Computed extinction coefficient at 589 nm, refractive index at 193 nm, band gap and reflectance at 589 nm of crystals that contain magnesium

All 7 crystals that contain magnesium in the table were run through Elk 10.4.9 with WC to obtain their extinction coefficient at 589 nm, refractive index at 193 nm, band gap and reflectance at 589 nm. Relaxation of the structures was done separately, with HSE06, ahead of these runs.

| crystal | structure | extinction coefficient at 589 nm | refractive index at 193 nm | band gap (eV) | reflectance at 589 nm (%) |
|---|---|---|---|---|---|
| Mg2ZnAs2 | P3m1 | 1.1 | 0.9 | 0.452 | 43.9 |
| MgSiAs2 | I-42d | 0.3 | 1.3 | 1.120 | 40.3 |
| Mg3ZnSe2S2 | Cmm2 | 0.0 | 2.2 | 2.236 | 18.8 |
| MgP4 | P2_1/c | 0.5 | 1.7 | 0.441 | 36.3 |
| MgO | rock salt | 0.0 | 2.1 | 4.758 | 8.3 |
| Mg3ZnS4 | P-43m | 0.0 | 2.1 | 2.788 | 16.5 |
| Mg2SiSnAs4 | I-4 | 1.5 | 1.2 | 1.016 | 43.3 |

As a rule, though with exceptions, the extinction coefficient at 589 nm is lower in crystals whose band gap is larger. An exception is Mg2SiSnAs4 against MgP4. Its band gap is larger (1.016 eV against 0.441 eV), yet its extinction coefficient at 589 nm is higher (1.5 against 0.5).

Averaged over the 3 crystals that contain arsenic, the band gap is 0.863 eV. The remaining crystals average 2.556 eV. The largest band gap in the table belongs to MgO (4.758 eV), the smallest band gap to MgP4 (0.441 eV).